For this table I ran MACE with MACE-MPA-0 on 10 crystals of space group Im-3m and took their formation energy, volume per atom and density from the output. The mean atomic mass is not something I calculated. It follows directly from the formula.

```
crystal       mean atomic mass (u)  formation energy (eV/atom)  volume per atom (Å³)  density (g/cm³)
Ta7W                           181                     -0.0188                 17.92           16.801
BaSr3Hf4O12                     65                     -3.5226                 14.36            7.550
Ba4HfNb3O12                     60                     -3.0434                 14.50            6.864
Hf4Co7Ge6                       92                     -0.5873                 14.15           10.783
Ti3AlRu4                        72                     -0.7801                 14.29            8.350
Cs4CdPb3Br12                   111                     -1.4403                 41.64            4.435
Nb7W                           104                     -0.0235                 17.91            9.668
Mn5Co3                          56                     -0.0229                 11.79            7.949
AgTe3                          123                     -0.0664                 28.97            7.032
Rb3KCd4Cl12                     59                     -1.5494                 29.56            3.287
```

Ta7W comes out on top in formation energy at -0.0188 eV/atom, while BaSr3Hf4O12 sits at the bottom with -3.5226 eV/atom. Where the formation energy is higher, the density is mostly higher as well. One case that goes against this is Cs4CdPb3Br12 and BaSr3Hf4O12: Cs4CdPb3Br12 has the higher formation energy of the two (-1.4403 eV/atom against -3.5226 eV/atom), yet its density of 4.435 g/cm³ is lower than the 7.550 g/cm³ of BaSr3Hf4O12. For the 3 crystals that contain hafnium I get a mean formation energy of -2.3844 eV/atom, against -0.5573 eV/atom for all the others.

These results don't show which of the crystals can be made. Some of them exist only on paper.